## Band gaps of crystals of space group P4/nmm

For 10 crystals of space group P4/nmm we calculated the band gaps with G0W0@PBE in ABINIT 10.8.3, and the table collects those values. The structures weren't relaxed again. They had been relaxed with PBE before. The mean atomic mass is set by the formula alone, and the calculations don't enter into it.

| crystal | mean atomic mass (u) | band gap (eV) |
|---|---|---|
| PbBrCl | 108 | 3.8 |
| CsNaTe | 94 | 3.2 |
| RbCuTe | 92 | 0.7 |
| LiBeBi | 75 | 0.9 |
| BaClF | 64 | 8.2 |
| LaClO | 63 | 6.4 |
| CsNaS | 63 | 3.8 |
| KMgSb | 62 | 2.0 |
| YClO | 47 | 6.7 |
| LiBeP | 16 | 2.0 |

Knowing the mean atomic mass of a crystal in this table doesn't really tell you much about its band gap. For the band gap, the 4 crystals that contain chlorine give a mean of 6.3 eV, and all the others a mean of 2.1 eV. For BaClF and CsNaS the mean atomic mass hardly differs (64 u and 63 u), while the band gap clearly does (8.2 eV and 3.8 eV). Among these crystals, BaClF has the largest band gap, 8.2 eV, while RbCuTe has the smallest, 0.7 eV.